Point defects in crystals that contain tellurium: maximum gap near the Fermi level and defect formation energy

The table gives calculated values of the maximum gap near the Fermi level and defect formation energy for 15 point defects in crystals that contain tellurium. The calculations were done in GPAW with PBE+D3(BJ).

| crystal | crystal structure | defect | max. gap near the Fermi level (eV) | defect formation energy (eV) |
|---|---|---|---|---|
| W2TeSe3 | P3m1 | Te-on-W antisite (next to 6 Se), cell of 24 atoms | 0.29 | 4.69 |
| Ga4TeSe3 | P3m1 | Ga vacancy (site 1 of 4), cell of 31 atoms | 0.54 | 2.57 |
| Ga4TeSe2S | P3m1 | Ga vacancy (site 4 of 4), cell of 31 atoms | 0.78 | 2.51 |
| WMoTe2S2 | P3m1 | Te vacancy (next to 3 W), cell of 23 atoms | 0.20 | 2.36 |
| WMo3Te2Se6 | P3m1 | Te vacancy (site 2 of 2), cell of 35 atoms | 0.26 | 2.30 |
| Ga2TeSe | Cm | Te vacancy (site 1 of 3), cell of 35 atoms | 0.67 | 2.09 |
| Sb2Te2Se | R-3m | Sb vacancy, cell of 34 atoms | 0.20 | 1.92 |
| As2Te3 | C2/m | Te vacancy (site 1 of 3), cell of 29 atoms | 0.26 | 1.68 |
| Sb4Te3Se3 | Pm | Se vacancy (site 5 of 6), cell of 39 atoms | 0.20 | 1.61 |
| ZnPbTeSe | R3m | Te-on-Pb antisite, cell of 28 atoms | 0.37 | 1.25 |
| BiSbTe3 | Pmc2_1 | Te-on-Bi antisite (site 1 of 2), cell of 40 atoms | 0.30 | 1.06 |
| PbBi4Te7 | P-3m1 | Bi-on-Te antisite (site 3 of 4), cell of 36 atoms | 0.26 | 0.89 |
| Sb4Te3S3 | R3m | S-on-Te antisite (site 2 of 3), cell of 30 atoms | 0.29 | -0.25 |
| WTeSe | P-6m2 | Se-on-Te antisite, cell of 24 atoms | 0.77 | -0.76 |
| BiSb3Te3S3 | Cm | Li interstitial, cell of 31 atoms | 0.40 | -0.87 |

The Te-on-W antisite in W2TeSe3 has the highest defect formation energy in the table (4.69 eV), while the lowest defect formation energy belongs to the Li interstitial in BiSb3Te3S3 (-0.87 eV). For this set of crystals, the defect formation energy does not follow the maximum gap near the Fermi level in any obvious way. The Ga vacancy in Ga4TeSe2S and the Se-on-Te antisite in WTeSe are almost equal in maximum gap near the Fermi level, at 0.78 eV and 0.77 eV, yet they differ clearly in defect formation energy, which is 2.51 eV for the Ga vacancy in Ga4TeSe2S and -0.76 eV for the Se-on-Te antisite in WTeSe. If the table is split, the 3 crystals that contain bismuth give a mean defect formation energy of 0.36 eV, and the remaining crystals give 1.83 eV.

Here the defects carry no charge, and the energies assume that atoms are exchanged with the pure elements.